# Computed density and lattice parameter a of crystals of space group P-43m that contain phosphorus

We calculate the density and lattice parameter a of 13 crystals of space group P-43m that contain phosphorus with CHGNet 0.3.0 in the chgnet package and collect the values in the table below. The mean atomic mass does not come from the calculations. It follows from the formula.

| crystal | mean atomic mass (u) | density (g/cm³) | a (Å) |
|---|---|---|---|
| Ga4Bi3P | 117.10 | 6.64 | 6.165 |
| Ga4Sb3P | 84.39 | 5.18 | 6.002 |
| In4As3P | 89.38 | 5.15 | 6.134 |
| Ga4PN3 | 43.99 | 5.11 | 4.854 |
| Ga4As3P | 66.83 | 4.85 | 5.678 |
| GaIn3P4 | 67.26 | 4.56 | 5.809 |
| Ga4P3N | 48.23 | 4.37 | 5.271 |
| AlIn3P4 | 61.92 | 4.20 | 5.808 |
| AlGa3P4 | 45.01 | 3.60 | 5.498 |
| Al3InP4 | 39.96 | 3.03 | 5.597 |
| AlB3P4 | 22.91 | 2.77 | 4.791 |
| Al3GaP4 | 34.32 | 2.72 | 5.512 |
| Al3BP4 | 26.96 | 2.41 | 5.295 |

A higher mean atomic mass tends to go with a larger lattice parameter a. Ga4P3N and Al3InP4 go against this tendency: Ga4P3N has the higher mean atomic mass (48.23 u against 39.96 u), yet its lattice parameter a is smaller (5.271 Å against 5.597 Å). The tendency fails again for Ga4PN3 against Al3GaP4. With 43.99 u, Ga4PN3 has a higher mean atomic mass than Al3GaP4 with 34.32 u, while its lattice parameter a, 4.854 Å, is smaller than the 5.512 Å of Al3GaP4.